The table holds calculated maximum zone-centre phonon frequency without LO shift, elastic constant C33 and formation energy for 15 crystals of space group I4/mmm that contain ruthenium. All runs used PBEsol in the unnamed plane-wave code.

```
crystal,"max. phonon at Γ, no LO shift (cm⁻¹)",C33 (GPa),formation energy (eV/atom)
NiCu2Ru,272.6,249.1,0.286
Ta2AgRu,210.3,355.3,0.073
NbRu2,233.7,402.9,-0.034
Nb2CuRu,252.9,328.3,-0.052
Nb8Ru,227.9,311.7,-0.118
Nb7Ru,246.6,323.8,-0.130
Nb2Ru,247.2,347.7,-0.172
V7Ru,307.5,344.4,-0.180
NiRu2Si6,386.9,217.8,-0.389
Al4Co2AgRu,377.4,227.9,-0.478
Al4Co2CuRu,391.9,236.7,-0.545
Al3Ru4Mo,378.3,407.4,-0.545
ThRu2Ge2,290.3,260.6,-0.707
ThRu2Si2,394.1,272.6,-0.961
Zr3RuN4,581.1,627.2,-1.320
```

The highest elastic constant C33 in the table belongs to Zr3RuN4, at 627.2 GPa, and the lowest to NiRu2Si6, at 217.8 GPa. The elastic constant C33 does not follow the maximum zone-centre phonon frequency without LO shift in any clear way here. Al4Co2AgRu and Al3Ru4Mo have nearly the same maximum zone-centre phonon frequency without LO shift (377.4 cm⁻¹ and 378.3 cm⁻¹), but clearly different elastic constants C33: 227.9 GPa and 407.4 GPa.